## Calculated mean nearest-neighbour distance and density of crystals that contain silicon

The 9 crystals that contain silicon below are listed with their mean nearest-neighbour distance and density, computed by PBEsol in VASP. Mean atomic mass: computed from the formula, independent of the calculations.

```
crystal      structure  mean nearest-neighbour distance (Å)  mean atomic mass (u)  density (g/cm³)
Pd3Pt3Si2         Pmmm                                2.694                120.08           14.115
HfRhSi           P-62m                                2.553                103.16           11.160
HgPt10Si2Pb       Pmmm                                2.541                172.48           17.898
Si4Ge3Sn5         P3m1                                2.514                 76.98            4.873
SiSe2             Pa-3                                2.507                 62.01            5.381
Si2Ge9Sn          P3m1                                2.447                 69.05            4.961
NiPtSi4         P4/mmm                                2.382                 61.02            6.976
CoPtSi2             Pm                                2.304                 77.55            9.830
CrFeSi2           P2_1                                2.274                 41.00            6.054
```

Of the crystals listed, Pd3Pt3Si2 has the largest mean nearest-neighbour distance (2.694 Å) and CrFeSi2 the smallest (2.274 Å). Crystals with a larger mean nearest-neighbour distance tend to have a higher mean atomic mass. The trend does not hold for SiSe2 relative to CoPtSi2: mean nearest-neighbour distance 2.507 Å against 2.304 Å, mean atomic mass 62.01 u against 77.55 u. The crystal with the larger mean nearest-neighbour distance thus has the lower mean atomic mass. HfRhSi (mean nearest-neighbour distance 2.553 Å) and HgPt10Si2Pb (mean nearest-neighbour distance 2.541 Å) are nearly equal in mean nearest-neighbour distance but not in mean atomic mass, which is 103.16 u for HfRhSi and 172.48 u for HgPt10Si2Pb.